Calculated work function and density of states near the Fermi level for a set of films that contain carbon

The following table reports calculated values of the work function and density of states near the Fermi level for 10 films that contain carbon, obtained at the PW91 level in VASP 6.6.1. All crystals were first relaxed at the PBEsol level, and these structures were then used throughout.

| crystal | crystal structure | film | work function (eV) | DOS within 0.2 eV of the Fermi level (states/eV per atom) |
|---|---|---|---|---|
| Si3C(100) | Pmn2_1 | 5.0 Å | 4.561 | 0.2 |
| TaNbC2(11-20) | P-6m2 | 4.5 Å | 3.945 | 0.6 |
| LuNi2B2C(100) | I4/mmm | 6.9 Å | 4.319 | 0.5 |
| MoC(10-10) | NiAs type | 7.5 Å | 4.592 | 0.4 |
| HfTaC2(001) | – | 9 Å, Hf at the surface | 3.349 | 0.3 |
| ZrHfC2(110) | P4/mmm | 9.3 Å | 4.046 | 0.1 |
| Hf2TiC3(001) | Immm | 19.1 Å | 3.376 | 0.2 |
| Nb2CN(11-20) | P3m1 | 8.1 Å | 3.869 | 0.5 |
| HfTiC2(110) | P4/mmm | 6.7 Å | 4.081 | 0.2 |
| Ta2NbC3(10-11) | P-62m | 10.0 Å | 4.756 | 0.4 |

Of the crystals in the table, Ta2NbC3(10-11) has the largest work function, at 4.756 eV, while HfTaC2(001) has the smallest, at 3.349 eV. Across the table, the work function and the density of states near the Fermi level appear largely unrelated.